# Density, Debye temperature, elastic constant C33 and band gap of crystals of space group R-3c, computed values

The table below lists the density, Debye temperature, elastic constant C33 and band gap of 10 crystals of space group R-3c, all calculated with PBE in the unnamed plane-wave code. Measured band gaps are usually larger than the ones PBE gives.

\begin{tabular}{lrrrr}
\hline
crystal & density (g/cm³) & elastic Debye temperature (K) & C33 (GPa) & band gap (eV) \\
\hline
Rh2O3 & 7.77 & 538.5 & 285 & 0.57 \\
In2O3 & 6.96 & 411.5 & 198 & 0.96 \\
ScBS3 & 2.59 & 439.5 & 82 & 1.35 \\
ScInO3 & 5.44 & 463.7 & 172 & 1.92 \\
AlInO3 & 6.13 & 521.6 & 283 & 2.00 \\
Ga2O3 & 6.19 & 577.4 & 323 & 2.40 \\
Sr3LiSbO6 & 5.08 & 411.4 & 172 & 3.18 \\
Sc2O3 & 3.85 & 671.2 & 246 & 4.18 \\
Y2O3 & 5.07 & 478.0 & 174 & 4.51 \\
Al2O3 & 3.87 & 983.1 & 453 & 5.85 \\
\hline
\end{tabular}

The elastic constant C33 and the Debye temperature tend to rise together: where the elastic constant C33 is higher, the Debye temperature is mostly higher too. The tendency does not hold for every pair. Rh2O3 has the higher elastic constant C33 (285 GPa against 246 GPa for Sc2O3), yet its Debye temperature of 538.5 K is lower than that of Sc2O3, at 671.2 K. In2O3 and ScInO3 likewise depart from the tendency, since In2O3 has the higher elastic constant C33 (198 GPa versus 172 GPa) while its Debye temperature of 411.5 K is lower than the 463.7 K found for ScInO3. In the series Al2O3 983.1 K, Ga2O3 577.4 K, In2O3 411.5 K, each step down the group brings a decrease in the Debye temperature. The Debye temperature is highest for Al2O3, at 983.1 K, and lowest for Sr3LiSbO6, at 411.4 K.